For 16 crystals of space group Amm2, the table reports the mean nearest-neighbour distance and density. These are calculated values: Quantum ESPRESSO was used with PBE throughout. Please keep in mind that the mean atomic mass follows from the formula alone and did not come out of the calculations.

| crystal | mean nearest-neighbour distance (Å) | density (g/cm³) | mean atomic mass (u) |
|---|---|---|---|
| ZrTi3S6O2 | 2.178 | 3.50 | 38.27 |
| NaNbO3 | 2.018 | 4.26 | 32.78 |
| Si3Ge4Sn | 2.453 | 4.30 | 61.69 |
| SrCaTi2O6 | 2.021 | 4.44 | 31.94 |
| Ga2In2SbP3 | 2.497 | 4.68 | 72.97 |
| KNaAu2S2 | 2.571 | 5.23 | 86.69 |
| Zr3SiO8 | 1.921 | 5.29 | 35.81 |
| KLiAu2S2 | 2.517 | 5.30 | 84.02 |
| Ti3VCN3 | 2.097 | 5.45 | 31.07 |
| KTi2BiO6 | 1.999 | 5.72 | 43.98 |
| In4AsN3 | 2.255 | 6.30 | 72.03 |
| RuWO5 | 1.896 | 6.57 | 52.13 |
| Ba2HfTiO6 | 2.141 | 6.94 | 59.70 |
| RbLiTa2O6 | 2.023 | 6.99 | 55.03 |
| Hf3VCN3 | 2.212 | 11.77 | 80.06 |
| Pd2Pt4Ge3 | 2.529 | 14.23 | 134.56 |

There is a tendency, with some exceptions, for the mean nearest-neighbour distance to be larger in crystals where the mean atomic mass is higher. Not every pair follows the trend. RuWO5, whose mean atomic mass is higher than that of Ti3VCN3 (52.13 u versus 31.07 u), has a mean nearest-neighbour distance of 1.896 Å, which is smaller than the 2.097 Å found for Ti3VCN3. The mean nearest-neighbour distance ranges from 1.896 Å for RuWO5 to 2.571 Å for KNaAu2S2.